## Results for crystals of four elements: formation energy, effective hole mass, shear modulus and electronic permittivity

The following table holds calculated formation energy, effective hole mass, shear modulus and electronic permittivity for 11 crystals of four elements. The calculations used PBE and were run in VASP 6.6.1.

```
crystal     structure  formation energy (eV/atom)  hole mass (mₑ)  shear modulus (GPa)  electronic relative permittivity
CsAlSO           Imma                      −1.872            0.89                 26.4                               3.6
Ba4SnPbO8        P2/m                      −2.112            1.76                 32.9                               4.7
AlBPN            P3m1                      −0.760            0.40                115.9                               7.4
ZrSi2SnO8        Immm                      −2.405            1.66                118.3                               4.4
KTiTlF6          P3m1                      −3.015            2.05                  7.5                               2.6
CsRbMg2Cl6      P-6m2                      −1.976            2.09                  4.0                               2.6
TiGe2SnO6      P4/mmm                      −1.497            1.36                 73.8                               8.3
Hf2SiGeO8        Immm                      −2.717            1.70                112.9                               4.5
Na2LaLuO4       I-4m2                      −2.771            1.09                 48.4                               3.8
BaCaHf2O6      P4/mmm                      −3.317            1.26                 91.3                               4.5
Cs2Na2TeS        P4mm                      −1.027            1.10                  8.9                               4.1
```

As a tendency, the shear modulus is higher in those crystals whose electronic permittivity is higher. The tendency does not hold for TiGe2SnO6 and ZrSi2SnO8. Although TiGe2SnO6 has a higher electronic permittivity (8.3, compared with 4.4), its shear modulus is lower: 73.8 GPa against 118.3 GPa. With 118.3 GPa, ZrSi2SnO8 has the highest shear modulus of all, while the shear modulus of CsRbMg2Cl6, 4.0 GPa, is the lowest in the table.